Calculated shear modulus, Poisson's ratio, Debye temperature and lattice parameter a of crystals of space group Pm-3m that contain nitrogen

The table below lists shear modulus, Poisson's ratio, Debye temperature and lattice parameter a for 10 crystals of space group Pm-3m that contain nitrogen. All values were calculated with PBE in Quantum ESPRESSO 7.5.

| crystal | shear modulus (GPa) | Poisson's ratio | elastic Debye temperature (K) | a (Å) |
|---|---|---|---|---|
| ScAl3N4 | 182 | 0.18 | 1047.62 | 4.22 |
| LuY3N4 | 126 | 0.19 | 566.11 | 4.87 |
| Y4PN3 | 96 | 0.20 | 546.58 | 5.14 |
| Sc4SN3 | 123 | 0.20 | 769.45 | 4.71 |
| YTi3N4 | 159 | 0.22 | 798.09 | 4.43 |
| ScGa3N4 | 129 | 0.23 | 687.99 | 4.35 |
| YIn3N4 | 96 | 0.24 | 494.66 | 4.77 |
| ScIn3N4 | 99 | 0.25 | 522.05 | 4.67 |
| Zr3NbN4 | 148 | 0.26 | 648.79 | 4.55 |
| TiGa3N4 | 104 | 0.28 | 617.12 | 4.30 |

The shear modulus and the lattice parameter a broadly move in opposite directions: where the shear modulus is higher, the lattice parameter a is mostly smaller. An exception appears for LuY3N4 and ScIn3N4, where LuY3N4 has the higher shear modulus (126 GPa against 99 GPa) but a larger lattice parameter a (4.87 Å against 4.67 Å).

Another counterexample comes from Zr3NbN4 and TiGa3N4. Although Zr3NbN4 shows the higher shear modulus of the two, at 148 GPa against 104 GPa, its lattice parameter a is larger, with 4.55 Å for Zr3NbN4 and 4.30 Å for TiGa3N4. On average, the lattice parameter a is 4.80 Å for the 4 crystals that contain yttrium and 4.47 Å for the others. Y4PN3 shows the largest lattice parameter a in the table, at 5.14 Å, while ScAl3N4 shows the smallest, at 4.22 Å.